Table of mean nearest-neighbour distance and minimum direct gap for crystals of space group Pmn2_1

This step of the workflow collects the mean nearest-neighbour distance and minimum direct gap of 8 crystals of space group Pmn2_1, each calculated with PBE using GPAW 26.7.0.

| crystal | mean nearest-neighbour distance (Å) | minimum direct gap (eV) |
|---|---|---|
| FeTeSe | 2.4521 | 0.597 |
| Ga2AsP | 2.4225 | 0.726 |
| GaAlAs2 | 2.4861 | 0.900 |
| Ga2SeS | 2.3970 | 1.534 |
| MgZnTe2 | 2.7077 | 1.603 |
| Li2ZnSnS4 | 2.3864 | 1.830 |
| HfNF | 2.1216 | 2.751 |
| CaMgF4 | 2.1199 | 6.349 |

In this table, a larger minimum direct gap mostly goes along with a smaller mean nearest-neighbour distance. Ga2AsP and MgZnTe2 are one counterexample. The minimum direct gap of MgZnTe2 (1.603 eV) is larger than that of Ga2AsP (0.726 eV), but the mean nearest-neighbour distance of MgZnTe2 (2.7077 Å) is larger than that of Ga2AsP (2.4225 Å). Of the crystals in the table, MgZnTe2 has the largest mean nearest-neighbour distance, at 2.7077 Å, and CaMgF4 has the smallest, at 2.1199 Å.